Let's start with the table. It has 10 films that contain phosphorus, and the mean nearest-neighbour distance and band gap for each come from calculations with PBEsol in VASP 6.6.1.

```
crystal             crystal structure                     film  mean nearest-neighbour distance (Å)  band gap (eV)
Ca2P(10-11)                      R-3m                   14.2 Å                               2.7701          0.000
In5As2P3(11-20)                   R3m                    8.4 Å                               2.5526          1.095
Ta2NbP3(10-10)                      –  10 Å, Ta at the surface                               2.4798          0.000
TaNbP2(010)                      Imm2                    8.3 Å                               2.4558          0.000
Hf2P2S(11-20)                   P-3m1                    3.8 Å                               2.4558          0.000
AlTlAsP(11-20)                   P3m1                    6.2 Å                               2.4453          0.475
Al5InAs3P3(010)                    Cm                   12.0 Å                               2.3933          0.995
Al3Ga2As3P2(11-20)                R3m                    7.9 Å                               2.3862          1.050
AlGa2In2P5(11-20)                 R3m                    7.9 Å                               2.3725          1.243
AlGa2SbP2(11-20)                 P3m1                    4.0 Å                               2.3471          1.671
```

The mean nearest-neighbour distance spans from 2.3471 Å for AlGa2SbP2(11-20) up to 2.7701 Å for Ca2P(10-11). Now compare band gap with mean nearest-neighbour distance: crystals with a larger band gap mostly have a smaller mean nearest-neighbour distance. If you compare In5As2P3(11-20) with AlTlAsP(11-20), it goes against the trend. In5As2P3(11-20) has the larger band gap (1.095 eV against 0.475 eV), and still its mean nearest-neighbour distance (2.5526 Å) is larger than that of AlTlAsP(11-20) (2.4453 Å).